## Longitudinal speed of sound, mean nearest-neighbour distance, transverse speed of sound and shear modulus of crystals of space group Immm

In the following table, 17 crystals of space group Immm are compared by their longitudinal speed of sound, mean nearest-neighbour distance, transverse speed of sound and shear modulus. These values come from calculations with MACE-MPA-0+D3(BJ) in MACE.

```
crystal,longitudinal speed of sound (km/s),mean nearest-neighbour distance (Å),transverse speed of sound (km/s),shear modulus (GPa)
Mg2SnTe3,3.810,2.9534,2.168,26.2
Li2AgCl3,4.336,2.5316,2.251,17.6
Mg2SnSe3,4.516,2.7303,2.456,30.0
SrCd2O3,4.733,2.2980,2.441,39.6
Ba3SrO8,4.944,1.8778,2.466,32.0
Mg6SiSn2,5.237,2.7666,2.811,25.6
BaSr4O5,5.500,2.5614,3.209,54.1
LuTaO4,5.766,2.0044,3.016,82.7
SrZn2O3,5.938,2.1218,3.204,60.4
SrCa2O3,6.036,2.3314,3.138,37.3
Mg6SiGe2,6.142,2.7134,3.594,36.8
SiSn3O8,7.105,1.9079,3.750,89.1
YSc2In2N5,7.330,2.2709,4.329,119.7
HfSi2SnO8,7.871,1.8412,4.444,130.8
YSc2N3,8.800,2.2634,5.474,147.8
Si2GeSnO8,8.880,1.8326,5.070,142.0
Si3SnO8,9.614,1.8073,5.520,154.1
```

The largest mean nearest-neighbour distance is found for Mg2SnTe3 and the smallest for Si3SnO8, with values of 2.9534 Å and 1.8073 Å. The mean nearest-neighbour distance and the shear modulus tend to move in opposite directions, so a larger mean nearest-neighbour distance usually comes with a lower shear modulus. An exception is YSc2In2N5: its mean nearest-neighbour distance is larger than that of Ba3SrO8 (2.2709 Å against 1.8778 Å), yet its shear modulus is higher (119.7 GPa against 32.0 GPa).